Listed below are the lattice parameter a and density of 8 crystals of space group P-4m2. The values were calculated with Quantum ESPRESSO 7.5 at the PBEsol+U level.

| crystal | a (Å) | density (g/cm³) |
|---|---|---|
| Zn2SeS | 3.8909 | 4.8 |
| Al3CuAs2Se2 | 3.9739 | 4.2 |
| Al3AuAs2Se2 | 4.0104 | 5.2 |
| MgZn3Se4 | 4.0323 | 4.8 |
| Zn3CdSe4 | 4.0544 | 5.5 |
| Zn3HgSe4 | 4.0606 | 6.2 |
| ZnHgSe2 | 4.1444 | 6.9 |
| HgCdSe2 | 4.3179 | 6.9 |

In most cases, the lattice parameter a is larger where the density is higher. One counterexample is found in Zn2SeS, whose density is higher than that of Al3CuAs2Se2 (4.8 g/cm³ against 4.2 g/cm³) while its lattice parameter a is smaller (3.8909 Å against 3.9739 Å). Among the crystals listed, HgCdSe2 exhibits the largest lattice parameter a, at 4.3179 Å, while Zn2SeS exhibits the smallest, at 3.8909 Å.